# Lattice parameter a, density and band gap of crystals of space group R-3m that contain nitrogen

Using PBE+D3(BJ) in CP2K, we calculated the lattice parameter a, density and band gap of 8 crystals of space group R-3m that contain nitrogen, and the results are listed below.

```json
[
  {"crystal": "GaAlN2", "a (Å)": 2.9313, "density (g/cm³)": 5.8, "band gap (eV)": 2.24},
  {"crystal": "Ba2BrN", "a (Å)": 4.1213, "density (g/cm³)": 5.3, "band gap (eV)": 1.05},
  {"crystal": "Ca2BrN", "a (Å)": 3.6779, "density (g/cm³)": 3.6, "band gap (eV)": 2.35},
  {"crystal": "MgSiN2", "a (Å)": 2.8299, "density (g/cm³)": 4.0, "band gap (eV)": 4.27},
  {"crystal": "Sr2IN", "a (Å)": 3.9825, "density (g/cm³)": 4.9, "band gap (eV)": 1.91},
  {"crystal": "Sr2NF", "a (Å)": 3.7626, "density (g/cm³)": 4.6, "band gap (eV)": 1.57},
  {"crystal": "Sr2NCl", "a (Å)": 3.8699, "density (g/cm³)": 4.1, "band gap (eV)": 1.89},
  {"crystal": "Sr2BrN", "a (Å)": 3.9091, "density (g/cm³)": 4.6, "band gap (eV)": 1.93}
]
```

The largest band gap in the table belongs to MgSiN2 (4.27 eV). The smallest band gap belongs to Ba2BrN (1.05 eV). There is a general tendency for the lattice parameter a to be smaller in crystals whose band gap is larger. Counterexample: Sr2IN, band gap 1.91 eV, lattice parameter a 3.9825 Å, against Sr2NF, band gap 1.57 eV, lattice parameter a 3.7626 Å. The band gap is larger for Sr2IN, the lattice parameter a larger. The series Ca2BrN 2.35 eV, Sr2BrN 1.93 eV, Ba2BrN 1.05 eV swaps a single element for the next one down the same group, and the band gap goes down each time.